# Films with (100) faces that contain antimony: density of states near the Fermi level, work function and surface energy

Here are 9 films with (100) faces that contain antimony. We calculated their density of states near the Fermi level, work function and surface energy with PBE, using VASP 6.6.1.

\begin{tabular}{lrrrrr}
\hline
crystal & crystal structure & film & DOS within 0.2 eV of the Fermi level (states/eV per atom) & work function (eV) & surface energy (J/m²) \\
\hline
CoSbO4(100) & I-4m2 & 5.9 Å & 0.4 & 5.60 & 0.92 \\
Cu2Sb(100) & P4/nmm & 8.1 Å & 0.4 & 4.66 & 0.78 \\
InNi2Sb(100) & Pmn2\_1 & 7.7 Å & 0.6 & 4.45 & 1.02 \\
MgAgSb(100) & P4/nmm & 11.1 Å & 0.2 & 4.01 & 0.45 \\
LuZrSb(100) & I4/mmm & 4.3 Å & 1.5 & 3.67 & 1.30 \\
NaZnSb(100) & P4/nmm & 11.2 Å & 0.1 & 3.62 & 0.34 \\
La2Sb(100) & I4/mmm & 4.7 Å & 1.9 & 2.73 & 0.78 \\
Ba4BiSb(100) & I4mm & 10.7 Å & 0.7 & 2.17 & 0.32 \\
Ba2Sb(100) & I4/mmm & 10.6 Å & 0.6 & 2.14 & 0.32 \\
\hline
\end{tabular}

Put the work function next to the surface energy. Mostly, when one goes up, so does the other. Here's an exception. The work function of Cu2Sb(100), 4.66 eV, is larger than the 3.67 eV of LuZrSb(100). Even so, the surface energy of Cu2Sb(100) is lower: 0.78 J/m², where LuZrSb(100) has 1.30 J/m².